# Computed mean nearest-neighbour distance and surface energy of films that contain manganese

Below are the mean nearest-neighbour distance and surface energy of 20 films that contain manganese, all calculated with PET-OMat-S in UPET.

| crystal | crystal structure | film | mean nearest-neighbour distance (Å) | surface energy (J/m²) |
|---|---|---|---|---|
| MnPt3(111) | Cu3Au type | 11.3 Å | 2.742 | 1.56 |
| Mn3Sn(0001) | P6_3/mmc | 8.6 Å | 2.574 | 1.29 |
| BaMn2P2(101) | I4/mmm | 3.6 Å | 2.439 | 1.09 |
| CeMn2Ge2(100) | I4/mmm | 7.9 Å | 2.544 | 1.53 |
| MnP4(001) | P-1 | 9.8 Å | 2.181 | 1.61 |
| Mn2CdSi(110) | P4/mmm | 3.9 Å | 2.559 | 1.10 |
| Mn2Fe3(001) | Immm | 18.8 Å | 2.456 | 2.73 |
| MnAl(101) | P4/mmm | 10.7 Å | 2.601 | 1.67 |
| YMnAl(100) | P4/nmm | 10.5 Å | 2.627 | 1.31 |
| MnCoF4(100) | Cmmm | 6.7 Å | 2.025 | 0.50 |
| CaMnCoP2(100) | I-4m2 | 7.6 Å | 2.331 | 1.49 |
| MnFe2(0001) | P-3m1 | 7.1 Å | 2.320 | 2.79 |
| MnFe3(010) | Cmmm | 3.9 Å | 2.389 | 2.49 |
| MnGe(001) | P2_13 | 7.1 Å | 2.465 | 1.25 |
| MnAlAu2(110) | Heusler | 9.0 Å | 2.742 | 0.90 |
| MnNiSb(110) | half-Heusler | 8.2 Å | 2.493 | 1.20 |
| MnNi2Sb(110) | Heusler | 8.4 Å | 2.528 | 0.91 |
| MnNi2Sn(110) | Heusler | 8.4 Å | 2.537 | 1.28 |
| MnAu4(110) | I4/m | 4.5 Å | 2.732 | 0.95 |
| MnCrAlSb(001) | P2_1 | 5.0 Å | 2.621 | 0.82 |

I can't see any clear relation between the mean nearest-neighbour distance and the surface energy in this table. The 3 crystals that contain iron have a mean surface energy of 2.67 J/m², and the others one of 1.20 J/m². MnFe2(0001) has the highest surface energy in the table, at 2.79 J/m², and MnCoF4(100) the lowest, at 0.50 J/m².